### Calculated maximum zone-centre phonon frequency without LO shift, Grüneisen parameter, basal-plane thermal expansion coefficient at 300 K and elastic constant C44 across crystals that contain cadmium

Using VASP with PBEsol, we calculated the maximum zone-centre phonon frequency without LO shift, Grüneisen parameter, basal-plane thermal expansion coefficient at 300 K and elastic constant C44 of 7 crystals that contain cadmium, and the results are collected in the table.

| crystal | structure | max. phonon at Γ, no LO shift (cm⁻¹) | Grüneisen parameter at 300 K | basal-plane thermal expansion coefficient at 300 K (×10⁻⁶/K) | C44 (GPa) |
|---|---|---|---|---|---|
| Hf2Cd | I4/mmm | 143.17 | 1.4 | 12 | 68.7 |
| CdPb2Se3 | P-3m1 | 152.70 | 2.1 | 16 | 30.9 |
| KCdAs | P4/nmm | 175.86 | 1.3 | 22 | 12.9 |
| CdS | P6_3mc | 296.78 | 0.4 | 3 | 15.1 |
| Zn2CdTeS2 | P3m1 | 319.23 | 0.7 | 8 | 20.2 |
| ZnBeCdTe3 | P3m1 | 465.13 | 0.7 | 7 | 19.2 |
| CdCN2 | R-3m | 2042.12 | 1.3 | 13 | 11.6 |

As a rule, though not always, the entries with a higher maximum zone-centre phonon frequency without LO shift show a lower elastic constant C44. For Zn2CdTeS2 (maximum zone-centre phonon frequency without LO shift 319.23 cm⁻¹, elastic constant C44 20.2 GPa) and KCdAs (maximum zone-centre phonon frequency without LO shift 175.86 cm⁻¹, elastic constant C44 12.9 GPa), the tendency fails: the higher maximum zone-centre phonon frequency without LO shift belongs to Zn2CdTeS2, yet its elastic constant C44 is higher. Hf2Cd has the highest elastic constant C44 in the table, at 68.7 GPa, and CdCN2 the lowest, at 11.6 GPa.